**A table of minimum direct gaps for crystals of three elements**

Below are 15 crystals of three elements with their minimum direct gaps, calculated with WC using FLEUR. Relaxation of the structures was done separately, with LDA. The mean atomic mass comes straight from the formula, not from the calculations.

| crystal | structure | minimum direct gap (eV) | mean atomic mass (u) |
|---|---|---|---|
| Si3SnO8 | Cmmm | 3.68 | 27.58 |
| ZnSiN2 | R3m | 0.87 | 30.37 |
| ZrTiO4 | Cmmm | 2.34 | 33.85 |
| CuScO2 | P6_3/mmc | 2.32 | 35.12 |
| Sc4InN5 | R-3m | 1.33 | 36.47 |
| YNbO4 | P-4m2 | 2.21 | 40.97 |
| Ga2CS | P3m1 | 1.41 | 45.88 |
| LuNbO4 | P-4m2 | 1.92 | 55.31 |
| ZrHfO4 | Pmmn | 4.21 | 55.62 |
| CdZnS2 | P-4m2 | 1.44 | 60.48 |
| LuTaO4 | P-4m2 | 2.66 | 69.99 |
| LuClO | P4/nmm | 4.96 | 75.47 |
| Rb3ICl2 | P-6m2 | 3.60 | 75.70 |
| CdHgS2 | P-4m2 | 0.21 | 94.28 |
| CdPbS2 | P-4m2 | 1.27 | 95.93 |

Knowing the minimum direct gap of a crystal in this table says little about its mean atomic mass. The range of minimum direct gap runs from 0.21 eV for CdHgS2 up to 4.96 eV for LuClO. In the table, 4 crystals contain sulfur. Their mean minimum direct gap is 1.08 eV, compared with 2.74 eV for the rest.